Calculated maximum atomic spin moment and maximum gap near the Fermi level for point defects in crystals that contain oxygen

The following data cover 17 point defects in crystals that contain oxygen. For each, the table gives the maximum atomic spin moment and maximum gap near the Fermi level, calculated with optB88-vdW in SIESTA. All structures were first relaxed with PBE. Only then were the listed properties calculated, with a different method.

| crystal | crystal structure | defect | max. spin moment of an atom (μB) | max. gap near the Fermi level (eV) |
|---|---|---|---|---|
| ZnWO4 | P2/c | Nb-doped, cell of 24 atoms | 0.10 | 2.81 |
| LiTaO3 | R3c | Hg-doped, cell of 40 atoms | 0.41 | 2.85 |
| ZrHfO4 | P-4m2 | N-doped, cell of 24 atoms | 0.55 | 2.73 |
| MgZnGeO4 | C2/m | 6.25% N | 0.50 | 1.67 |
| GeO2 | P4_2/mnm | P-doped, cell of 24 atoms | 0.65 | 0.47 |
| LaYGeO5 | Pc | As-doped, cell of 32 atoms | 0.63 | 1.71 |
| CaMnO3 | Pnma | 8.33% N | 2.69 | 0.26 |
| Sr3LiSbO6 | R-3c | Li-on-Sr antisite, cell of 44 atoms | 0.07 | 3.02 |
| NaLaSeO | R3m | As-doped, cell of 52 atoms | 0.56 | 1.56 |
| Li2MgMn3O8 | R-3m | F interstitial, cell of 29 atoms | 2.65 | 0.69 |
| HfO2 | Pca2_1 | P-doped, cell of 24 atoms | 0.53 | 1.69 |
| BaCuB2O5 | C2 | O vacancy (site 1 of 3), cell of 26 atoms | 0.54 | 2.45 |
| MgZnW2O8 | P2 | V-doped, cell of 48 atoms | 0.18 | 2.66 |
| KIO4 | I4_1/a | S-doped, cell of 24 atoms | 0.24 | 2.36 |
| LuYTa2O8 | P2 | Li interstitial, cell of 25 atoms | 0.34 | 4.12 |
| MgZn3O4 | R3m | Zn vacancy (site 3 of 3), cell of 31 atoms | 0.43 | 1.32 |
| BPO4 | I-4 | Ge-doped, cell of 30 atoms | 0.18 | 5.90 |

The maximum gap near the Fermi level and the maximum atomic spin moment tend to run in opposite directions here. Where the maximum gap near the Fermi level is larger, the maximum atomic spin moment is mostly smaller. N-doped ZrHfO4 and the Zn vacancy in MgZn3O4 show an exception. The maximum gap near the Fermi level is larger for N-doped ZrHfO4 (2.73 eV, against 1.32 eV for the Zn vacancy in MgZn3O4), yet the maximum atomic spin moment of N-doped ZrHfO4 is larger: 0.55 μB against 0.43 μB. Among these crystals the maximum atomic spin moment is largest for CaMnO3 with 8.33% N and smallest for the Li-on-Sr antisite in Sr3LiSbO6, with values of 2.69 μB and 0.07 μB.